Sulfur-doped crystals that contain selenium: substitution energy and gap between filled and empty levels

The following substitution energy and gap between filled and empty levels of 10 sulfur-doped crystals that contain selenium come from calculations I ran in VASP 6.6.1 with PBEsol.

| crystal | crystal structure | defect | substitution energy (eV) | gap between filled and empty levels (eV) |
|---|---|---|---|---|
| CdHg2Te2Se | P3m1 | S-doped, cell of 24 atoms | 0.17 | 0.000 |
| SbAs3Te4Se2 | Pm | S-doped, cell of 40 atoms | 0.10 | 0.000 |
| Cd2TeSe | R3m | S-doped, cell of 28 atoms | 0.00 | 0.131 |
| Cd8Te3Se5 | Cm | S-doped, cell of 32 atoms | -0.03 | 0.130 |
| Cd3TeSe2 | P2_1 | S-doped, cell of 24 atoms | -0.05 | 0.193 |
| NaInSe2 | R-3m | S-doped, cell of 28 atoms | -0.17 | 1.092 |
| Cu2ZnSnSe4 | I-42m | S-doped, cell of 32 atoms | -0.20 | 0.000 |
| BeSe | zinc blende | S-doped, cell of 54 atoms | -0.50 | 2.459 |
| Zn2TeSe | P2 | S-doped, cell of 24 atoms | -0.67 | 0.449 |
| MgSe2O5 | Pbcn | S-doped, cell of 32 atoms | -1.00 | 2.893 |

Of all entries, S-doped CdHg2Te2Se shows the highest substitution energy (0.17 eV) and S-doped MgSe2O5 the lowest (-1.00 eV). Where the gap between filled and empty levels is larger, the substitution energy tends to be lower. S-doped Cd2TeSe and S-doped Cu2ZnSnSe4 go against this: S-doped Cd2TeSe has the larger gap between filled and empty levels of the two (0.131 eV against 0.000 eV), yet its substitution energy is higher (0.00 eV against -0.20 eV). Mean substitution energy: 0.02 eV for the 4 crystals that contain cadmium, -0.41 eV for the rest.